# Effective hole mass and band gap in a set of crystals that contain silver

Below are the effective hole mass and band gap of 6 crystals that contain silver. We calculated them with PBE+D3, using CP2K. The geometries come from an earlier relaxation with PBE. Bear in mind that the mean atomic mass is not a computed value. The formula fixes it.

```
crystal      structure  hole mass (mₑ)  mean atomic mass (u)  band gap (eV)
Na2Ag2BrCl3       Pmm2            2.34                  56.0            2.1
K2Na5AgSe4          Cm            1.29                  51.4            1.0
Li2Ag2BrCl3       Pmm2            1.00                  52.0            2.0
RbAg3O2          P-3m1            0.78                  73.5            1.3
KNaAg2Se2           Cm            0.69                  72.6            0.5
Ag4I3Cl          Pm-3m            0.42                 106.0            0.4
```

Compare the band gap with the effective hole mass. In most cases the crystal whose band gap is larger also has the larger effective hole mass. Li2Ag2BrCl3 is an exception. Its band gap is larger than that of K2Na5AgSe4 (2.0 eV against 1.0 eV). Yet its effective hole mass is smaller: 1.00 mₑ against 1.29 mₑ.

The largest effective hole mass belongs to Na2Ag2BrCl3, with 2.34 mₑ. The smallest effective hole mass belongs to Ag4I3Cl, with 0.42 mₑ. Split the table in two. The 3 crystals that contain sodium have a mean effective hole mass of 1.44 mₑ. The others have a mean of 0.73 mₑ.